### Density and mean nearest-neighbour distance in a set of crystals of three elements

The density and mean nearest-neighbour distance tabulated here were calculated for 14 crystals of three elements. The calculations used SevenNet-l3i5 and were run in SevenNet. The mean atomic mass is not a calculated result but follows directly from the chemical formula.

<table>
<tr><th>crystal</th><th>density (g/cm³)</th><th>mean nearest-neighbour distance (Å)</th><th>mean atomic mass (u)</th></tr>
<tr><td>MgGeO3 (R32)</td><td>4.80</td><td>1.955</td><td>28.99</td></tr>
<tr><td>GeSnN2 (Ima2)</td><td>6.24</td><td>1.975</td><td>54.84</td></tr>
<tr><td>HfSn3O8 (Pm)</td><td>4.83</td><td>1.993</td><td>55.22</td></tr>
<tr><td>GaIn3O6 (R3)</td><td>6.83</td><td>2.077</td><td>51.02</td></tr>
<tr><td>Mg5ZnO6 (C2/m)</td><td>4.02</td><td>2.127</td><td>23.57</td></tr>
<tr><td>NiRu2Si6 (Immm)</td><td>5.55</td><td>2.338</td><td>47.70</td></tr>
<tr><td>W6P5N (P-62m)</td><td>13.07</td><td>2.345</td><td>105.99</td></tr>
<tr><td>Ga2BiP (R3m)</td><td>6.01</td><td>2.479</td><td>94.85</td></tr>
<tr><td>Al3SbAs2 (Imm2)</td><td>3.74</td><td>2.537</td><td>58.76</td></tr>
<tr><td>Na3AsSe4 (P-42_1c)</td><td>3.64</td><td>2.617</td><td>57.47</td></tr>
<tr><td>SrZnPt (Ima2)</td><td>8.51</td><td>2.767</td><td>116.03</td></tr>
<tr><td>Zr5AlSb3 (P6_3/mcm)</td><td>7.30</td><td>2.881</td><td>94.26</td></tr>
<tr><td>CsCdBr3 (cubic perovskite)</td><td>4.52</td><td>3.046</td><td>97.01</td></tr>
<tr><td>CsK3Br4 (Im-3m)</td><td>3.29</td><td>3.602</td><td>71.23</td></tr>
</table>

In terms of mean nearest-neighbour distance, CsK3Br4 (3.602 Å) and MgGeO3 (1.955 Å) mark the two ends of the range. On balance, a higher mean atomic mass goes with a larger mean nearest-neighbour distance in this set. One departure from the trend involves W6P5N and CsK3Br4. The mean atomic mass is 105.99 u for W6P5N and 71.23 u for CsK3Br4, whereas the mean nearest-neighbour distance is 2.345 Å and 3.602 Å respectively, so the mean nearest-neighbour distance of W6P5N is smaller despite its higher mean atomic mass.